Results for crystals of space group Cm: mean nearest-neighbour distance and density

For 17 crystals of space group Cm, the mean nearest-neighbour distance and density were calculated with PBEsol using SIESTA, and the results are given below. Unlike the other columns, the mean atomic mass comes directly from the formula, not from the calculations.

| crystal | mean nearest-neighbour distance (Å) | mean atomic mass (u) | density (g/cm³) |
|---|---|---|---|
| AlGa4Sb4As | 2.5921 | 86.78 | 5.2 |
| Si5GeSn2 | 2.4512 | 56.31 | 3.9 |
| Mg5HgTe3Se2S | 2.6116 | 74.58 | 4.2 |
| Ti7TaSiC3 | 2.1263 | 48.34 | 5.6 |
| Ti3WO8 | 1.9195 | 37.95 | 5.6 |
| SiC | 1.7986 | 20.05 | 3.0 |
| MgZn2O3 | 1.9725 | 33.84 | 4.7 |
| ScNbGe2Te8 | 2.7562 | 108.66 | 6.5 |
| Zr2HfMoC2N2 | 2.2334 | 63.62 | 8.7 |
| AlGaIn4Sb6 | 2.7554 | 107.21 | 5.4 |
| AlGaB3P3N2 | 1.7857 | 25.01 | 3.4 |
| CdHgSn2Te4 | 2.8723 | 132.60 | 7.1 |
| Hf2SnPb3O9 | 2.1240 | 82.75 | 9.8 |
| AlIn3N4 | 2.0333 | 53.43 | 6.2 |
| SiGe | 2.3989 | 50.36 | 3.8 |
| La3Ag3AuSn4 | 2.9035 | 128.38 | 8.7 |
| In3BAs4 | 2.3742 | 81.87 | 5.6 |

The mean nearest-neighbour distance ranges from 1.7857 Å for AlGaB3P3N2 to 2.9035 Å for La3Ag3AuSn4. As a tendency, the mean atomic mass grows with the mean nearest-neighbour distance across these crystals. Si5GeSn2 has a larger mean nearest-neighbour distance than Hf2SnPb3O9 (2.4512 Å against 2.1240 Å), yet its mean atomic mass is lower: 56.31 u against 82.75 u.